Here are 8 crystals of space group R3m with their minimum direct gap, lattice parameter a and density. The values were calculated with PBEsol+D3(BJ), using VASP. The mean atomic mass column did not need any calculation, since it comes straight from the chemical formula.

\begin{tabular}{lrrrr}
\hline
crystal & minimum direct gap (eV) & a (Å) & mean atomic mass (u) & density (g/cm³) \\
\hline
NaHS & 3.353 & 4.3331 & 18.69 & 1.998 \\
LiAlSe2 & 0.887 & 3.9229 & 47.97 & 3.654 \\
Al2TeSe & 1.164 & 3.8555 & 65.13 & 4.140 \\
MgZnO2 & 1.649 & 3.2130 & 30.42 & 4.347 \\
Zn2In2S5 & 0.307 & 3.8161 & 57.86 & 4.594 \\
In2AsP & 0.151 & 4.1893 & 83.88 & 5.355 \\
In2SeS & 0.487 & 3.8893 & 85.17 & 5.434 \\
In2TeSe & 0.272 & 4.1121 & 109.05 & 6.007 \\
\hline
\end{tabular}

On the whole, the density goes up with the mean atomic mass: where the mean atomic mass is higher, the density is mostly higher too. The tendency does not hold for LiAlSe2 and MgZnO2. Although LiAlSe2 has a higher mean atomic mass (47.97 u against 30.42 u), its density (3.654 g/cm³) is lower than that of MgZnO2 (4.347 g/cm³). You might expect the crystal with heavier atoms to be denser, but LiAlSe2 is the less dense one. Its atoms occupy 21.8 Å³ each, compared with 11.6 Å³ in MgZnO2. As density is mean atomic mass divided by volume per atom, the larger volume is what tips the balance. The density ranges from 1.998 g/cm³ for NaHS up to 6.007 g/cm³ for In2TeSe. The 4 crystals that contain indium have a mean density of 5.348 g/cm³, the others one of 3.535 g/cm³.